This table lists the distance to the site's neighbours, change in volume per atom and maximum gap near the Fermi level of 7 point defects in crystals that contain chlorine, as calculated with GFN1-xTB in tblite.

```
crystal   crystal structure                                              defect  mean distance to neighbours (Å)  change in volume (%)  max. gap near the Fermi level (eV)
Ag4Br3Cl              Pm-3m                          Pb-doped, cell of 32 atoms                            2.905                  1.59                               1.897
CuAg3Cl4              P-43m                          Zn-doped, cell of 32 atoms                            2.295                  0.47                               1.852
CuCl            zinc blende                          Te-doped, cell of 32 atoms                            2.498                  1.62                               1.735
MgAg6Cl8              Fm-3m                          Se-doped, cell of 30 atoms                            2.695                 -0.29                               1.395
Ag3Br2Cl              P-3m1                          Zn-doped, cell of 24 atoms                            2.898                  0.43                               1.175
Ag2BrCl                R-3m  12.5% Zn, −1.5% biaxial strain in the (0001) plane                            2.894                  0.47                               1.163
AgCl                   R-3m        25% S, −3% biaxial strain in the (111) plane                            2.741                 -4.53                               1.023
```

The table shows a tendency for a larger change in volume per atom to go along with a larger maximum gap near the Fermi level. Compared with Se-doped MgAg6Cl8, Ag2BrCl with 12.5% Zn has the larger change in volume per atom (0.47 % against -0.29 %), yet its maximum gap near the Fermi level, at 1.163 eV against 1.395 eV, is smaller. Of all entries, Pb-doped Ag4Br3Cl has the largest maximum gap near the Fermi level, at 1.897 eV, and AgCl with 25% S the smallest, at 1.023 eV.